**Maximum gap near the Fermi level and distance to the site's neighbours of point defects in crystals that contain oxygen**

We calculated maximum gap near the Fermi level and distance to the site's neighbours for 16 point defects in crystals that contain oxygen. All values come from r2SCAN calculations carried out in VASP.

| crystal | crystal structure | defect | max. gap near the Fermi level (eV) | mean distance to neighbours (Å) |
|---|---|---|---|---|
| RbCOF3 | P2_1/c | N-doped, cell of 24 atoms | 3.7 | 1.302 |
| ZrGeO4 | I4_1/a | 25% Si | 4.6 | 1.665 |
| WO3 | ReO3 type | 8.33% N | 0.4 | 1.941 |
| In2O3 | R-3c | 12.5% Ge | 1.4 | 1.979 |
| GeSnO4 | Cmmm | 12.5% Ta | 1.8 | 2.000 |
| InAgO2 | R-3m | Ga-doped, cell of 28 atoms | 0.7 | 2.024 |
| CaZn3O4 | Amm2 | 12.5% N | 1.3 | 2.065 |
| LiNbO2 | P6_3/mmc | 25% Ti | 2.0 | 2.072 |
| RhBO3 | R-3c | Pt-doped, cell of 40 atoms | 1.1 | 2.080 |
| ZnO | rock salt | 6.25% N | 1.3 | 2.096 |
| Ba2ZrSnO6 | P4/mmm | 16.7% N | 2.6 | 2.114 |
| AlInO3 | R32 | 12.5% Sn | 2.9 | 2.129 |
| LiTaO3 | R3c | 8.33% N | 1.6 | 2.146 |
| HfO2 | P2_1/c | Zr-doped, cell of 24 atoms | 4.5 | 2.156 |
| SiGe3O8 | P2/m | 12.5% F | 1.0 | 2.204 |
| Pb3O4 | Pbam | Ge-doped, cell of 28 atoms | 1.2 | 2.452 |

Among these crystals, ZrGeO4 with 25% Si has the largest maximum gap near the Fermi level, 4.6 eV, and WO3 with 8.33% N has the smallest, 0.4 eV. The maximum gap near the Fermi level and the distance to the site's neighbours vary largely independently of one another across the table.